# Computed degree of spin polarisation near the Fermi level and maximum atomic spin moment, crystals of space group P4/nmm

For each of 12 crystals of space group P4/nmm, the file records the degree of spin polarisation near the Fermi level and maximum atomic spin moment as calculated with PBEsol using VASP 6.6.1.

```
crystal   degree of spin polarisation (%)  max. spin moment of an atom (μB)
SmRuSi                                 91                              5.50
LiFeSO                                  1                              3.55
MnAu                                   51                              3.45
NdFeAsO                                82                              2.84
MnAlPb                                 16                              2.38
CoNiPt                                 63                              1.75
Co2Ni                                  72                              1.65
Mn2Ni                                  11                              0.88
CeZnSbO                                96                              0.86
ThCo2Sn2                                3                              0.67
CeGa2Pd2                               47                              0.57
CeCuSb2                                64                              0.42
```

The highest degree of spin polarisation near the Fermi level in the table belongs to CeZnSbO (96 %), and the lowest to LiFeSO (1 %). Within this table, maximum atomic spin moment and degree of spin polarisation near the Fermi level show no clear relationship.